## Table of gap between filled and empty levels, outward shift of the neighbours and maximum shift of a host atom for oxygen vacancies

This table collects calculated gap between filled and empty levels, outward shift of the neighbours and maximum shift of a host atom for 15 oxygen vacancies, obtained with r2SCAN in VASP.

| crystal | crystal structure | defect | gap between filled and empty levels (eV) | mean outward shift of neighbours (Å) | max. shift of a host atom (Å) |
|---|---|---|---|---|---|
| Sc2SO2 | P6_3/mmc | O vacancy, cell of 29 atoms | 0.815 | 0.05 | 0.1 |
| Ba3HfSn2O9 | P4/mmm | O vacancy (site 4 of 4), cell of 29 atoms | 0.089 | −0.08 | 0.1 |
| LaYO3 | P3m1 | O vacancy (4-fold site), cell of 29 atoms | 0.806 | 0.00 | 0.1 |
| HfTi3O8 | Cm | O vacancy (site 3 of 8), cell of 35 atoms | 0.000 | 0.08 | 0.1 |
| MgZn4O5 | R-3m | O vacancy (site 1 of 3), cell of 39 atoms | 0.745 | −0.03 | 0.1 |
| BiSbO4 | Cmmm | O vacancy (3-fold site), cell of 23 atoms | 1.493 | −0.17 | 0.2 |
| ZrTi2GeO8 | Cm | O vacancy (site 3 of 8), cell of 35 atoms | 1.944 | −0.10 | 0.2 |
| Na2SeO4 | Fddd | O vacancy, cell of 27 atoms | 3.679 | −0.23 | 0.3 |
| MgZn2O3 | Cmc2_1 | O vacancy (next to 3 Mg and 1 Zn), cell of 23 atoms | 1.577 | −0.06 | 0.3 |
| Ba2ZrSnO6 | P4/mmm | O vacancy (next to 1 Sn and 1 Zr), cell of 29 atoms | 1.986 | −0.04 | 0.3 |
| ZnSb2O4 | P4_2/mbc | O vacancy (next to 1 Sb and 2 Zn), cell of 27 atoms | 1.293 | −0.10 | 0.3 |
| ZrHfTiGeO8 | I-4 | O vacancy (next to 1 Ge), cell of 23 atoms | 2.325 | −0.34 | 0.3 |
| SnO2 | P3_221 | O vacancy, cell of 26 atoms | 2.481 | −0.26 | 0.4 |
| K4Br2O | I4/mmm | O vacancy, cell of 34 atoms | 0.308 | 0.19 | 0.4 |
| AlGaIn2O6 | Cm | O vacancy (next to 2 Al and 1 In), cell of 29 atoms | 1.678 | −0.01 | 0.5 |

Of all entries, the O vacancy in K4Br2O has the largest outward shift of the neighbours (0.19 Å) and the O vacancy in ZrHfTiGeO8 the smallest outward shift of the neighbours (−0.34 Å). Most crystals with a larger gap between filled and empty levels show a smaller outward shift of the neighbours. An exception appears when the O vacancy in Sc2SO2 is compared with the O vacancy in Ba3HfSn2O9. With a gap between filled and empty levels of 0.815 eV against 0.089 eV, the O vacancy in Sc2SO2 has the larger gap between filled and empty levels, while its outward shift of the neighbours (0.05 Å) is larger than that of the O vacancy in Ba3HfSn2O9 (−0.08 Å).